Computed volume per atom and density of crystals of space group Pm-3m

The following volume per atom and density values were obtained from unnamed-code calculations with r2SCAN. The set comprised 11 crystals of space group Pm-3m. The mean atomic mass was not a result of the calculations. It followed from the chemical formula.

```
crystal   volume per atom (Å³)  density (g/cm³)  mean atomic mass (u)
SnPb3Te4                34.268            7.576                   156
Ba3InO                  33.350            5.405                   109
Sr3InO                  28.164            4.642                    79
Ca3InO                  23.009            3.624                    50
Al4Sb3As                22.249            5.114                    69
Lu4Se3S                 21.351            9.419                   121
Al4SbAs3                19.641            4.803                    57
La3YN4                  17.748            6.569                    70
LaY3N4                  15.758            6.081                    58
Ti4C3N                   9.945            5.040                    30
HfV3N4                   9.521            8.445                    48
```

Crystals with a larger volume per atom generally had a higher mean atomic mass as well. Against the tendency, Ca3InO shows a larger volume per atom than La3YN4 (23.009 Å³ vs. 17.748 Å³), while its mean atomic mass is lower (50 u vs. 70 u). Comparing Sr3InO with Lu4Se3S gave one more exception. For Sr3InO, the volume per atom was larger (28.164 Å³ as opposed to 21.351 Å³), whereas the mean atomic mass was lower (79 u as opposed to 121 u). In the series Ca3InO 23.009 Å³, Sr3InO 28.164 Å³, Ba3InO 33.350 Å³, where one element moved down a group, the volume per atom rose at each step. The 4 crystals that contain nitrogen had a mean volume per atom of 13.243 Å³, the others one of 26.005 Å³.